Computed minimum optical phonon frequency and density of states near the Fermi level of selected crystals that contain indium

Here we collect calculated minimum optical phonon frequency and density of states near the Fermi level for 14 crystals that contain indium. The calculations used LDA and were run in the unnamed plane-wave code.

| crystal | min. optical phonon at Γ (cm⁻¹) | DOS within 0.2 eV of the Fermi level (states/eV per atom) |
|---|---|---|
| Ti3InN4 (Pm-3m) | 138.9 | 0.450 |
| Ti2InAg (P4mm) | 122.3 | 1.003 |
| MnInNiRh (Pmmm) | 116.8 | 0.429 |
| InNiCuPd (Pmmm) | 111.5 | 0.294 |
| Zr2InAg (P4mm) | 105.5 | 0.826 |
| Hf2InAg (P4mm) | 87.1 | 0.675 |
| In2SiS (R3m) | 41.6 | 0.190 |
| In2GeS (R3m) | 37.4 | 0.212 |
| TiInO3 (R3c) | 35.8 | 0.543 |
| GaIn3P4 (I-43m) | 31.3 | 0.375 |
| InB3Sb4 (R3m) | 13.7 | 0.301 |
| In2O (Pn-3m) | -96.3 | 0.517 |
| InCo4Sn2Sb (I4/mmm) | -122.6 | 0.781 |
| InNi4Sn2Sb (I4/mmm) | -127.8 | 0.614 |

Looking at the minimum optical phonon frequency column, the largest value is 138.9 cm⁻¹ for Ti3InN4 and the smallest is -127.8 cm⁻¹ for InNi4Sn2Sb. The minimum optical phonon frequency and the density of states near the Fermi level do not appear to be related in any clear way for these crystals. The series Ti2InAg 122.3 cm⁻¹, Zr2InAg 105.5 cm⁻¹, Hf2InAg 87.1 cm⁻¹ replaces one element by the next one down its group each time. The minimum optical phonon frequency goes down at each step. Averaged over the 3 crystals that contain antimony, the minimum optical phonon frequency is -78.9 cm⁻¹. For the remaining crystals the mean is 66.5 cm⁻¹. When a negative frequency appears in the phonon table, it should not be taken literally. It marks an imaginary frequency, and that in turn means the structure is not stable as it stands.